Calculated minimum direct gap and ionisation energy for films with (11-20) faces

We calculated minimum direct gap and ionisation energy for 9 films with (11-20) faces. All values come from PBE+D3(BJ) calculations carried out in SIESTA.

| crystal | crystal structure | film | minimum direct gap (eV) | ionisation energy (eV) |
|---|---|---|---|---|
| Ba2SO(11-20) | R-3m | 8.3 Å | 2.620 | 3.08 |
| In2AsP(11-20) | R3m | 8.6 Å | 1.135 | 4.93 |
| HgCdTe2(11-20) | R3m | 9.2 Å | 1.204 | 5.04 |
| Al2PN(11-20) | R3m | 6.9 Å | 1.464 | 5.14 |
| Ag2BrCl(11-20) | R-3m | 5.9 Å | 0.968 | 5.43 |
| KCaCO3F(11-20) | P-6m2 | 7.6 Å | 4.237 | 5.52 |
| Zn2Cd2TeS3(11-20) | – | 8 Å, Te at the surface | 2.375 | 5.76 |
| CdSe(11-20) | wurtzite | 8.6 Å | 1.710 | 5.94 |
| CdHgS2(11-20) | P3m1 | 4.2 Å | 2.188 | 6.03 |

The ionisation energy ranges from 3.08 eV for Ba2SO(11-20) to 6.03 eV for CdHgS2(11-20). The ionisation energy and the minimum direct gap vary largely independently of one another across the table. Separating the table into crystals that contain cadmium and those that do not gives mean ionisation energies of 5.69 eV for the 4 in the first group and 4.82 eV for the rest. Ag2BrCl(11-20) and KCaCO3F(11-20) have nearly the same ionisation energy (5.43 eV and 5.52 eV), yet their minimum direct gaps differ clearly: 0.968 eV and 4.237 eV.